# Calculated electron affinity and band gap for films with (11-20) faces

For 11 films with (11-20) faces, the electron affinity and band gap were calculated with revPBE. The calculations were done in SIESTA 5.4.2. The table shows the results. The atomic positions and cells were relaxed with PBE beforehand.

| crystal | crystal structure | film | electron affinity (eV) | band gap (eV) |
|---|---|---|---|---|
| Al2Ga3P5(11-20) | R3m | 5.8 Å | 4.77 | 0.563 |
| Ga3Sb2As(11-20) | P3m1 | 6.4 Å | 4.28 | 0.293 |
| AlGaIn2Sb4(11-20) | R3m | 6.8 Å | 4.21 | 0.286 |
| Li2TaNbO6(11-20) | R-3 | 7.8 Å | 3.96 | 2.661 |
| LiTaO3(11-20) | R3c | 7.8 Å | 3.63 | 3.099 |
| Al4InSb5(11-20) | R3m | 4.5 Å | 3.36 | 1.485 |
| SiGe3(11-20) | P3m1 | 8.0 Å, H-capped | 3.06 | 1.589 |
| BaCaGa4P4(11-20) | P-3m1 | 3.9 Å | 2.12 | 0.803 |
| ScAlMgO4(11-20) | R3m | 4.9 Å | 1.57 | 3.571 |
| CsRbI2(11-20) | R-3m | 10.8 Å | 0.93 | 3.818 |
| LaLuO3(11-20) | P3m1 | 3.8 Å | 0.76 | 3.375 |

The table spans values of the band gap from 0.286 eV to 3.818 eV. The top value is found for CsRbI2(11-20). The bottom value is found for AlGaIn2Sb4(11-20). When the electron affinity is larger, the band gap is usually smaller. One exception can be seen when Li2TaNbO6(11-20) is compared with BaCaGa4P4(11-20). Li2TaNbO6(11-20) has the larger electron affinity, 3.96 eV against 2.12 eV. But its band gap is larger, 2.661 eV against 0.803 eV. The tendency also fails for Al2Ga3P5(11-20) and AlGaIn2Sb4(11-20). Al2Ga3P5(11-20) has an electron affinity of 4.77 eV, while AlGaIn2Sb4(11-20) has 4.21 eV. So Al2Ga3P5(11-20) has the larger electron affinity. Its band gap is larger, though, with 0.563 eV against 0.286 eV for AlGaIn2Sb4(11-20). The mean band gap differs between two groups. It is 0.486 eV for the 4 crystals that contain gallium. It is 2.800 eV for the others.